**Calculated volume per atom and band gap of crystals that contain niobium**

We calculate the volume per atom and band gap of 9 crystals that contain niobium. We use r2SCANh and run the calculations in VASP. The table below shows the results. Mean atomic mass is a property of the formula. It is not an output of the calculations.

```
crystal,structure,volume per atom (Å³),band gap (eV),mean atomic mass (u)
NbRuBi,half-Heusler,20.4,1.153,134.32
NbRuSb,half-Heusler,19.3,1.058,105.25
NbRuAs,half-Heusler,17.2,1.081,89.63
NbRuP,half-Heusler,16.3,0.980,74.98
NbAlPb2O6,Fm-3m,12.0,3.799,63.03
Sr2NbAlO6,Fm-3m,11.7,4.339,39.11
KNbO3,R3m,12.9,3.529,36.00
Ca2NbAlO6,Fm-3m,11.2,4.349,29.60
Mg2NbAlO6,Fm-3m,10.7,3.235,26.45
```

The band gap and the volume per atom tend to move in opposite directions. A larger band gap usually goes with a smaller volume per atom. NbRuP has a band gap of 0.980 eV and a volume per atom of 16.3 Å³. NbRuBi has a larger band gap, 1.153 eV. Its volume per atom, 20.4 Å³, is nonetheless larger. This pair goes against the trend.